### Results for crystals of space group C2: band gap, volume per atom and formation energy

The table below lists the band gap, volume per atom and formation energy of 8 crystals of space group C2, which I calculated with rev-vdW-DF2 in VASP. The mean atomic mass in the table is not a result of the calculations. It follows directly from the formula.

\begin{tabular}{lrrrr}
\hline
crystal & band gap (eV) & volume per atom (Å³) & mean atomic mass (u) & formation energy (eV/atom) \\
\hline
Pt2SnSe4S2 & 0.501 & 22.963 & 98.8 & -0.4167 \\
NiRhAs2Se6 & 0.000 & 21.829 & 78.5 & -0.1833 \\
CrNiAs2Se6 & 0.000 & 21.982 & 73.4 & -0.1824 \\
NiSnP2Se6 & 0.000 & 24.149 & 71.3 & -0.1442 \\
CoIrCl6 & 0.761 & 20.988 & 58.0 & -0.7294 \\
MnNiSb2S6 & 0.000 & 20.374 & 55.0 & -0.3287 \\
CuMoP2S6 & 0.212 & 19.425 & 41.4 & -0.3425 \\
MnFeP2S6 & 0.000 & 18.984 & 36.5 & -0.3896 \\
\hline
\end{tabular}

At one end of the range in formation energy stands NiSnP2Se6 with −0.1442 eV/atom, at the other CoIrCl6 with −0.7294 eV/atom. As a rough rule, the larger the band gap, the lower the formation energy, with some exceptions. Not every pair fits. For CuMoP2S6 and MnFeP2S6 the band gap is 0.212 eV and 0.000 eV, the formation energy −0.3425 eV/atom and −0.3896 eV/atom, so CuMoP2S6 has the higher formation energy in spite of its larger band gap. Of the crystals in the table, 4 contain nickel. Their mean formation energy is −0.2097 eV/atom, against −0.4696 eV/atom for the remaining ones. Whether all of these crystals can actually be made is not something these calculations reveal, and some are known only on paper.